## Calculated elastic constant C33, elastic constant C11 and elastic constant C12 for crystals of space group R3m

The table lists the elastic constant C33, elastic constant C11 and elastic constant C12 of 10 crystals of space group R3m, calculated with rVV10 in the unnamed code.

| crystal | C33 (GPa) | C11 (GPa) | C12 (GPa) |
|---|---|---|---|
| BP | 26 | 389.61 | 102 |
| In2TeSe | 37 | 54.06 | 18 |
| BN | 37 | 867.22 | 189 |
| Ge4SeS3 | 38 | 92.39 | 30 |
| Ge4Se3S | 38 | 90.35 | 27 |
| GaInSe2 | 38 | 69.95 | 21 |
| WTe2 | 46 | 120.74 | 27 |
| GeSb2Te2Se2 | 49 | 77.60 | 24 |
| WS2 | 53 | 227.43 | 54 |
| WO2 | 66 | 507.34 | 168 |

The elastic constant C12 and the elastic constant C11 broadly move together: crystals with a higher elastic constant C12 generally have a higher elastic constant C11. For Ge4SeS3 and WTe2 the order is different: Ge4SeS3 has the higher elastic constant C12 (30 GPa versus 27 GPa), while its elastic constant C11 (92.39 GPa) is lower than that of WTe2 (120.74 GPa). The elastic constant C11 of BN is the highest in the table, at 867.22 GPa, and that of In2TeSe the lowest, at 54.06 GPa.